## Crystals that contain gallium: mean nearest-neighbour distance and density

For 15 crystals that contain gallium, the mean nearest-neighbour distance and density were calculated with GFN1-xTB in tblite and collected in the table below. The column of mean atomic masses was obtained from the formulas, not from the calculations.

| crystal | mean nearest-neighbour distance (Å) | density (g/cm³) | mean atomic mass (u) |
|---|---|---|---|
| Al2Ga2BiAs3 (Pm) | 2.525 | 4.934 | 78 |
| AlGa2As3 (C222_1) | 2.446 | 4.666 | 65 |
| AlGa2As3 (P6_3mc) | 2.459 | 4.666 | 65 |
| AlGa2As3 (Pm) | 2.449 | 4.673 | 65 |
| AlGa3As3N (Cm) | 2.201 | 4.915 | 59 |
| Al2GaAs3 (P3m1) | 2.429 | 4.299 | 58 |
| Al5Ga2As7 (C2) | 2.427 | 4.245 | 57 |
| Ga3SbP4 (R3m) | 2.442 | 4.001 | 57 |
| Al3Ga2BAs6 (P31m) | 2.283 | 4.560 | 57 |
| Ga3InP4 (P-43m) | 2.450 | 4.021 | 56 |
| Al2Ga2As3N (R3m) | 2.283 | 4.460 | 54 |
| Al3GaAs3P (Cm) | 2.400 | 3.836 | 51 |
| Al3GaIn2P6 (P31m) | 2.427 | 3.399 | 47 |
| Ga4GeO8 (C2/m) | 1.870 | 5.317 | 37 |
| ScGa3O6 (R32) | 1.886 | 5.735 | 35 |

No crystal in the table exceeded ScGa3O6 in density, which came to 5.735 g/cm³, and none fell below Al3GaIn2P6, at 3.399 g/cm³. Between the density and the mean atomic mass, the table revealed no consistent tendency. A mean density of 3.814 g/cm³ was found for the 4 crystals that contain phosphorus, compared with 4.770 g/cm³ for the remainder. Al2Ga2BiAs3 and AlGa3As3N had nearly the same density, 4.934 g/cm³ and 4.915 g/cm³, but clearly different values of mean atomic mass, 78 u and 59 u.